**Crystals that contain titanium: maximum zone-centre phonon frequency without LO shift, density, volume per atom and Fermi velocity**

Calculated with r2SCAN in GPAW, the maximum zone-centre phonon frequency without LO shift, density, volume per atom and Fermi velocity of 15 crystals that contain titanium are listed here.

```json
[
  {"crystal": "TiCo2Sn", "structure": "Heusler", "max. phonon at Γ, no LO shift (cm⁻¹)": 235.0, "density (g/cm³)": 8.5, "volume per atom (Å³)": 13.905, "mean Fermi velocity (×10⁵ m/s)": 4.5},
  {"crystal": "TiAl3", "structure": "Cmmm", "max. phonon at Γ, no LO shift (cm⁻¹)": 370.7, "density (g/cm³)": 3.3, "volume per atom (Å³)": 15.966, "mean Fermi velocity (×10⁵ m/s)": 5.0},
  {"crystal": "TiAl3", "structure": "Cu3Au type", "max. phonon at Γ, no LO shift (cm⁻¹)": 362.0, "density (g/cm³)": 3.5, "volume per atom (Å³)": 15.484, "mean Fermi velocity (×10⁵ m/s)": 5.4},
  {"crystal": "TiPt3", "structure": "Cu3Au type", "max. phonon at Γ, no LO shift (cm⁻¹)": 170.2, "density (g/cm³)": 17.3, "volume per atom (Å³)": 15.156, "mean Fermi velocity (×10⁵ m/s)": 2.9},
  {"crystal": "TiAl3", "structure": "I4/mmm", "max. phonon at Γ, no LO shift (cm⁻¹)": 362.6, "density (g/cm³)": 3.4, "volume per atom (Å³)": 15.656, "mean Fermi velocity (×10⁵ m/s)": 5.0},
  {"crystal": "TiIn", "structure": "P4/mmm", "max. phonon at Γ, no LO shift (cm⁻¹)": 238.7, "density (g/cm³)": 7.2, "volume per atom (Å³)": 18.855, "mean Fermi velocity (×10⁵ m/s)": 4.0},
  {"crystal": "Ti3Cu", "structure": "Cu3Au type", "max. phonon at Γ, no LO shift (cm⁻¹)": 268.7, "density (g/cm³)": 5.5, "volume per atom (Å³)": 15.534, "mean Fermi velocity (×10⁵ m/s)": 1.6},
  {"crystal": "TiAlNi2", "structure": "Heusler", "max. phonon at Γ, no LO shift (cm⁻¹)": 333.0, "density (g/cm³)": 6.4, "volume per atom (Å³)": 12.512, "mean Fermi velocity (×10⁵ m/s)": 3.3},
  {"crystal": "TiGa", "structure": "P4/nmm", "max. phonon at Γ, no LO shift (cm⁻¹)": 226.8, "density (g/cm³)": 6.0, "volume per atom (Å³)": 16.301, "mean Fermi velocity (×10⁵ m/s)": 2.7},
  {"crystal": "TiCo2Ir", "structure": "P4/mmm", "max. phonon at Γ, no LO shift (cm⁻¹)": 266.7, "density (g/cm³)": 12.1, "volume per atom (Å³)": 12.295, "mean Fermi velocity (×10⁵ m/s)": 3.2},
  {"crystal": "TiCo2Bi", "structure": "Heusler", "max. phonon at Γ, no LO shift (cm⁻¹)": 191.0, "density (g/cm³)": 10.8, "volume per atom (Å³)": 14.440, "mean Fermi velocity (×10⁵ m/s)": 1.7},
  {"crystal": "TiTaRu2", "structure": "Heusler", "max. phonon at Γ, no LO shift (cm⁻¹)": 223.1, "density (g/cm³)": 11.8, "volume per atom (Å³)": 15.157, "mean Fermi velocity (×10⁵ m/s)": 3.6},
  {"crystal": "TiCu", "structure": "P4/nmm", "max. phonon at Γ, no LO shift (cm⁻¹)": 311.8, "density (g/cm³)": 6.5, "volume per atom (Å³)": 14.160, "mean Fermi velocity (×10⁵ m/s)": 3.9},
  {"crystal": "Ti3Au", "structure": "Cu3Au type", "max. phonon at Γ, no LO shift (cm⁻¹)": 263.9, "density (g/cm³)": 8.5, "volume per atom (Å³)": 16.707, "mean Fermi velocity (×10⁵ m/s)": 1.9},
  {"crystal": "TiH2", "structure": "fluorite", "max. phonon at Γ, no LO shift (cm⁻¹)": 1325.0, "density (g/cm³)": 3.9, "volume per atom (Å³)": 7.122, "mean Fermi velocity (×10⁵ m/s)": 2.0}
]
```

Of all entries, TiH2 has the highest maximum zone-centre phonon frequency without LO shift (1325.0 cm⁻¹) and TiPt3 the lowest (170.2 cm⁻¹). Density and maximum zone-centre phonon frequency without LO shift tend to move in opposite directions in this table. TiCo2Ir and TiGa go against this tendency. The density of TiCo2Ir is 12.1 g/cm³ and that of TiGa is 6.0 g/cm³, but the maximum zone-centre phonon frequency without LO shift of TiCo2Ir, 266.7 cm⁻¹, is higher than that of TiGa, 226.8 cm⁻¹.